**The Poisson's ratio, Debye temperature and Young's modulus of crystals that contain oxygen**

For 19 crystals that contain oxygen, the table gives the Poisson's ratio, Debye temperature and Young's modulus as MACE-MPA-0 calculations in MACE yield them.

| crystal | structure | Poisson's ratio | elastic Debye temperature (K) | Young's modulus (GPa) |
|---|---|---|---|---|
| Ba2TiSnO6 | Fm-3m | 0.23 | 520.82 | 229.01 |
| Li16Ta2P8O | R-3 | 0.24 | 429.69 | 75.55 |
| BaLi2MgAs2O8 | P-3 | 0.25 | 476.06 | 120.49 |
| Cs2Y2S3O | Pm | 0.26 | 250.66 | 55.25 |
| Li4C2SO5 | C2 | 0.26 | 478.28 | 53.17 |
| Re3MoO12 | Im-3m | 0.28 | 572.55 | 279.05 |
| TiAl3O6 | R3 | 0.28 | 826.93 | 283.76 |
| PaBa2SmO6 | Fm-3m | 0.29 | 366.09 | 149.04 |
| AlInO3 | R-3 | 0.30 | 584.86 | 228.73 |
| LaLu2AlO6 | Pmn2_1 | 0.32 | 360.39 | 132.24 |
| BaCaNb2O6 | Fm-3m | 0.32 | 489.94 | 181.70 |
| ZrTiPb2O6 | Pmm2 | 0.33 | 246.78 | 64.03 |
| SrCaPt6O8 | Pm-3 | 0.35 | 323.85 | 160.57 |
| ZnAg2SnO4 | C2/m | 0.35 | 310.92 | 92.76 |
| Hf2TeSO2 | P2_1 | 0.36 | 262.72 | 98.94 |
| ScBO3 | Pmmn | 0.39 | 477.12 | 87.01 |
| NiCu3O4 | Fmmm | 0.39 | 348.64 | 87.06 |
| BaPbO2 | R-3m | 0.40 | 133.69 | 23.66 |
| Cd2GeO4 | I-42d | 0.42 | 206.90 | 36.94 |

- The Young's modulus ranges from 23.66 GPa for BaPbO2 to 283.76 GPa for TiAl3O6.
- Crystals with a higher Debye temperature tend to have a higher Young's modulus as well.
- Li4C2SO5 and SrCaPt6O8 run against this trend: Li4C2SO5 has the higher Debye temperature (478.28 K against 323.85 K), yet its Young's modulus is lower, 53.17 GPa against 160.57 GPa.